Density and volume per atom for a set of crystals of two elements

For this exercise we took 9 crystals of two elements and calculated their density and volume per atom with HSEsol, using the unnamed plane-wave code. The results are in the table. Unlike the other columns, the mean atomic mass needed no calculation. We worked it out from the formula.

```
crystal	structure	density (g/cm³)	mean atomic mass (u)	volume per atom (Å³)
BN	zinc blende	3.6	12.41	5.8
SiC	zinc blende	3.3	20.05	10.2
GaN	zinc blende	6.2	41.87	11.1
BAs	zinc blende	5.3	42.87	13.4
ZnS	zinc blende	4.2	48.72	19.3
GaAs	zinc blende	5.4	72.32	22.4
SnTe	rock salt	6.7	123.16	30.7
HgSe	zinc blende	8.1	139.78	28.6
ErBi	rock salt	10.5	188.12	29.8
```

The volume per atom was largest for SnTe at 30.7 Å³ and smallest for BN at 5.8 Å³. The mean atomic mass and the volume per atom tended to move together. Crystals whose mean atomic mass was higher mostly had a volume per atom that was larger. The trend did not hold for every pair. HgSe had the higher mean atomic mass (139.78 u against 123.16 u), yet its volume per atom (28.6 Å³) was smaller than that of SnTe (30.7 Å³).